Calculations with VASP at the PBEsol level furnish the longitudinal speed of sound, elastic constant C33 and Young's modulus of the 15 crystals of space group P4/mmm collected in the following table. The mean atomic mass depends only on the formula and is therefore not a calculated quantity.

| crystal | longitudinal speed of sound (km/s) | C33 (GPa) | mean atomic mass (u) | Young's modulus (GPa) |
|---|---|---|---|---|
| Nb2Cu | 5.1 | 200.8 | 83 | 98.7 |
| Mg4SiGe | 6.6 | 115.4 | 33 | 103.6 |
| HgPt | 3.5 | 218.1 | 198 | 112.6 |
| AlFe3Co2 | 6.2 | 212.7 | 52 | 200.3 |
| Ba2InSbO6 | 5.9 | 227.9 | 61 | 200.4 |
| Sr2HfPbO6 | 5.8 | 297.8 | 66 | 205.1 |
| TaAl5CuMo | 6.4 | 273.9 | 59 | 233.3 |
| Nb5WMo4 | 5.8 | 405.5 | 103 | 233.8 |
| Mn2Al3Co | 7.0 | 162.6 | 42 | 237.9 |
| NbRuMo2 | 6.1 | 363.3 | 96 | 252.8 |
| Co5Pd | 6.1 | 292.8 | 67 | 266.9 |
| NiPtRu2 | 5.8 | 420.3 | 114 | 364.4 |
| TiRu6W | 6.3 | 430.3 | 105 | 377.4 |
| TaRhRu2 | 6.0 | 425.2 | 122 | 391.7 |
| CoRu | 6.9 | 467.1 | 80 | 443.6 |

- At 467.1 GPa, the elastic constant C33 of CoRu is the highest in the table, whereas that of Mg4SiGe, at 115.4 GPa, is the lowest.
- Taken as a whole, the table shows the elastic constant C33 increasing with the Young's modulus, albeit not in every case.
- The tendency does not hold for Mn2Al3Co and Ba2InSbO6. Although the Young's modulus of Mn2Al3Co is higher (237.9 GPa as against 200.4 GPa), its elastic constant C33 of 162.6 GPa is lower than the 227.9 GPa of Ba2InSbO6.
- The tendency is also broken by Co5Pd and Nb5WMo4. Of the two, Co5Pd has the higher Young's modulus, 266.9 GPa as against 233.8 GPa, while its elastic constant C33 (292.8 GPa) is nonetheless lower than that of Nb5WMo4 (405.5 GPa).
- Nb5WMo4 and Mn2Al3Co have almost the same Young's modulus (233.8 GPa and 237.9 GPa), but clearly different elastic constants C33: 405.5 GPa and 162.6 GPa.